The following table gives calculated values for the elastic constant C12, maximum zone-centre phonon frequency without LO shift and minimum optical phonon frequency of 14 crystals that contain iron. All values come from SevenNet-l3i5 calculations performed in SevenNet.

<table>
<tr><th>crystal</th><th>structure</th><th>C12 (GPa)</th><th>max. phonon at Γ, no LO shift (cm⁻¹)</th><th>min. optical phonon at Γ (cm⁻¹)</th></tr>
<tr><td>VFeSb</td><td>half-Heusler</td><td>157.2</td><td>248</td><td>195</td></tr>
<tr><td>FeCoB2</td><td>I-4m2</td><td>199.5</td><td>639</td><td>142</td></tr>
<tr><td>FeCo6RuSi8</td><td>R3</td><td>151.5</td><td>435</td><td>126</td></tr>
<tr><td>AlFe3C</td><td>Pm-3m</td><td>109.0</td><td>799</td><td>116</td></tr>
<tr><td>V2MnFe</td><td>P4/mmm</td><td>228.3</td><td>283</td><td>105</td></tr>
<tr><td>Fe7Ni</td><td>Fm-3m</td><td>149.0</td><td>276</td><td>101</td></tr>
<tr><td>FeCoSi4</td><td>R-3m</td><td>162.7</td><td>357</td><td>89</td></tr>
<tr><td>Ga2Fe3Co3</td><td>R-3m</td><td>133.6</td><td>262</td><td>82</td></tr>
<tr><td>FeRuBi2O6</td><td>R3</td><td>120.2</td><td>529</td><td>78</td></tr>
<tr><td>FeRu2Bi</td><td>Heusler</td><td>151.4</td><td>148</td><td>74</td></tr>
<tr><td>Y4MgScFe2</td><td>R-3m</td><td>26.4</td><td>203</td><td>-36</td></tr>
<tr><td>Fe2AsBr</td><td>P-6m2</td><td>83.2</td><td>324</td><td>-88</td></tr>
<tr><td>Fe3Co2Ni</td><td>P-3m1</td><td>44.5</td><td>261</td><td>-103</td></tr>
<tr><td>LaFeSe3</td><td>cubic perovskite</td><td>45.7</td><td>175</td><td>-104</td></tr>
</table>

At the upper end of the range of minimum optical phonon frequencies stands VFeSb with 195 cm⁻¹, and at the lower end LaFeSe3 with -104 cm⁻¹. As a rule, those crystals whose minimum optical phonon frequency is higher also have an elastic constant C12 that is higher. An exception is AlFe3C compared with FeRu2Bi. Its minimum optical phonon frequency is higher: 116 cm⁻¹ versus 74 cm⁻¹. Its elastic constant C12 is lower: 109.0 GPa versus 151.4 GPa.

The negative entries among the phonon frequencies represent imaginary modes, and a structure that has them is not stable in the form for which they were computed.